## Calculated surface energy and mean nearest-neighbour distance for films with (11-20) faces

Using UPET 0.3.1 with PET-MAD-S 1.6, we calculated the surface energy and mean nearest-neighbour distance of 13 films with (11-20) faces. The table summarises these values.

| crystal | crystal structure | film | surface energy (J/m²) | mean nearest-neighbour distance (Å) |
|---|---|---|---|---|
| La2Au2SnAs(11-20) | P-6m2 | 9.4 Å | 0.9 | 2.8069 |
| Zn5SeS4(11-20) | R3m | 7.8 Å | 0.5 | 2.2870 |
| MgTiB4(11-20) | P6/mmm | 4.5 Å | 3.2 | 1.9112 |
| Ge2PbC(11-20) | P-6m2 | 7.9 Å | 0.8 | 2.1090 |
| Ta2AsP(11-20) | P-6m2 | 5.0 Å | 2.2 | 2.5032 |
| ZnSnSbAs(11-20) | R3m | 6.4 Å | 0.6 | 2.5603 |
| BaSi2(11-20) | P6/mmm | 12.3 Å | 0.4 | 2.7306 |
| ZnGeO3(11-20) | R-3 | 7.5 Å | 1.3 | 1.8718 |
| Cd2NF(11-20) | R-3m | 6.9 Å | 1.1 | 2.2474 |
| Mo2N(11-20) | R-3m | 4.3 Å | 3.0 | 1.9518 |
| ZrMoN2(11-20) | P-6m2 | 7.3 Å | 2.4 | 2.1210 |
| AlInAs2(11-20) | P3m1 | 16.6 Å | 0.6 | 2.4905 |
| GeTe(11-20) | R3m | 10.4 Å | 0.4 | 2.7166 |

There is a general tendency for the mean nearest-neighbour distance to be smaller in crystals whose surface energy is higher. Not every pair follows this. Although La2Au2SnAs(11-20) has a higher surface energy than Zn5SeS4(11-20) (0.9 J/m² against 0.5 J/m²), its mean nearest-neighbour distance is larger (2.8069 Å against 2.2870 Å). A similar case involves Ta2AsP(11-20) and Ge2PbC(11-20). Comparing the two, Ta2AsP(11-20) has the higher surface energy at 2.2 J/m², whereas Ge2PbC(11-20) has 0.8 J/m². Even so, the mean nearest-neighbour distance of Ta2AsP(11-20) is larger than that of Ge2PbC(11-20), 2.5032 Å against 2.1090 Å. Among these crystals, La2Au2SnAs(11-20) has the largest mean nearest-neighbour distance, at 2.8069 Å, and ZnGeO3(11-20) the smallest mean nearest-neighbour distance, at 1.8718 Å.